**Calculated Young's modulus, linear thermal expansion coefficient at 300 K and longitudinal speed of sound of crystals of four elements**

For 9 crystals of four elements, the Young's modulus, linear thermal expansion coefficient at 300 K and longitudinal speed of sound listed here come from calculations with PBEsol, carried out in VASP 6.6.1.

```json
[
  {"crystal": "YScP2O8", "structure": "I-4m2", "Young's modulus (GPa)": 185.0, "linear thermal expansion at 300 K (×10⁻⁶/K)": 5.31, "longitudinal speed of sound (km/s)": 7.87},
  {"crystal": "Sc4Ni3PdSb4", "structure": "P-43m", "Young's modulus (GPa)": 164.1, "linear thermal expansion at 300 K (×10⁻⁶/K)": 9.76, "longitudinal speed of sound (km/s)": 5.38},
  {"crystal": "LuY3Ni4Sb4", "structure": "P-43m", "Young's modulus (GPa)": 157.6, "linear thermal expansion at 300 K (×10⁻⁶/K)": 10.52, "longitudinal speed of sound (km/s)": 4.86},
  {"crystal": "SrCaW2O8", "structure": "I-4", "Young's modulus (GPa)": 82.4, "linear thermal expansion at 300 K (×10⁻⁶/K)": 11.70, "longitudinal speed of sound (km/s)": 4.32},
  {"crystal": "Li2Al2SiGe", "structure": "P-4m2", "Young's modulus (GPa)": 123.1, "linear thermal expansion at 300 K (×10⁻⁶/K)": 12.31, "longitudinal speed of sound (km/s)": 7.03},
  {"crystal": "ScAlIn2N4", "structure": "Cmmm", "Young's modulus (GPa)": 294.4, "linear thermal expansion at 300 K (×10⁻⁶/K)": 12.67, "longitudinal speed of sound (km/s)": 7.38},
  {"crystal": "Mg4Ni3AgSb4", "structure": "P-43m", "Young's modulus (GPa)": 113.1, "linear thermal expansion at 300 K (×10⁻⁶/K)": 13.86, "longitudinal speed of sound (km/s)": 4.79},
  {"crystal": "SrZnPF", "structure": "P4/nmm", "Young's modulus (GPa)": 95.5, "linear thermal expansion at 300 K (×10⁻⁶/K)": 15.83, "longitudinal speed of sound (km/s)": 4.94},
  {"crystal": "MgPb2SeS2", "structure": "P-3m1", "Young's modulus (GPa)": 79.4, "linear thermal expansion at 300 K (×10⁻⁶/K)": 18.17, "longitudinal speed of sound (km/s)": 3.91}
]
```

There is a general trend linking the two properties. Crystals whose longitudinal speed of sound is higher mostly have a Young's modulus that is higher too. Not every crystal follows suit. Although YScP2O8 exceeds ScAlIn2N4 in longitudinal speed of sound, with 7.87 km/s against 7.38 km/s, its Young's modulus of 185.0 GPa is lower than that of ScAlIn2N4, which is 294.4 GPa.